Crystals of three elements: minimum optical phonon frequency, elastic constant C13, bulk modulus and elastic constant C33

The following table gives minimum optical phonon frequency, elastic constant C13, bulk modulus and elastic constant C33 for 11 crystals of three elements. These are calculated values, obtained with UPET 0.3.1 at the PET-OMat-S level.

| crystal | structure | min. optical phonon at Γ (cm⁻¹) | C13 (GPa) | bulk modulus (GPa) | C33 (GPa) |
|---|---|---|---|---|---|
| CrWN | P4/nmm | 104 | 158.0 | 309 | 499 |
| NbAl2Ru | I-4m2 | 125 | 145.1 | 174 | 214 |
| FeCo2Ni | P4/mmm | 184 | 144.3 | 174 | 217 |
| Ta2ZnO6 | P4_2/mnm | 30 | 135.9 | 182 | 344 |
| TiTaN2 | P-6 | 150 | 125.9 | 257 | 576 |
| TiTaAg2 | P4/mmm | 90 | 104.9 | 125 | 172 |
| ZrCoSi2 | P4/mmm | -70 | 94.9 | 133 | 219 |
| Al4NiPd | P4/mmm | 101 | 82.8 | 110 | 197 |
| FeCo4Ni3 | P3m1 | 54 | 72.5 | 159 | 284 |
| MgGa6Co6 | P6/mmm | 41 | 66.1 | 122 | 217 |
| CuAgSb2 | P-3m1 | 68 | 45.4 | 62 | 99 |

There is a general tendency for the bulk modulus to be higher where the elastic constant C33 is higher. Compare ZrCoSi2 with NbAl2Ru: elastic constant C33 219 GPa against 214 GPa, bulk modulus 133 GPa against 174 GPa. Here the higher elastic constant C33 comes with a lower bulk modulus, contrary to the tendency. The elastic constant C33 ranges from 99 GPa for CuAgSb2 to 576 GPa for TiTaN2. A negative figure in the phonon frequency column marks an imaginary frequency. It follows that the structure is not stable in its present form.